Films that contain tantalum compared by density of states near the Fermi level and work function

All values in the table are calculated. They cover the density of states near the Fermi level and work function of 11 films that contain tantalum and come from r2SCAN runs in VASP. The geometries used here come from an earlier relaxation with PBEsol.

| crystal | crystal structure | film | DOS within 0.2 eV of the Fermi level (states/eV per atom) | work function (eV) |
|---|---|---|---|---|
| Ta5NbN6(10-10) | P-62m | 9.0 Å | 0.35 | 4.645 |
| TaNbRu2(100) | P2/m | 9.0 Å | 0.51 | 4.440 |
| TaAlCo2(110) | P4/mmm | 3.9 Å | 0.96 | 4.397 |
| TaGe2(0001) | P6_222 | 6.7 Å | 0.89 | 4.351 |
| Ta5MoC6(100) | C2/m | 4.7 Å | 0.64 | 4.202 |
| Ta2WSi6(001) | C222 | 13.1 Å | 0.55 | 3.981 |
| Ta7Nb2W5(100) | – | 11 Å, Nb at the surface | 1.04 | 3.906 |
| Ta2VC3(001) | Immm | 9.2 Å | 0.49 | 3.830 |
| TaMoN(100) | P4/nmm | 6.1 Å | 0.62 | 3.814 |
| Ta2Nb7(111) | – | 8 Å, Ta at the surface | 1.22 | 3.794 |
| TaNbC2(11-20) | P-6m2 | 6.0 Å | 0.40 | 3.788 |

Ta2Nb7(111) has the highest density of states near the Fermi level in the table (1.22 states/eV per atom), and Ta5NbN6(10-10) the lowest density of states near the Fermi level (0.35 states/eV per atom). In this table there is no clear relation between work function and density of states near the Fermi level. TaMoN(100) and Ta2Nb7(111) are close in work function, 3.814 eV against 3.794 eV, but not in density of states near the Fermi level, 0.62 states/eV per atom against 1.22 states/eV per atom.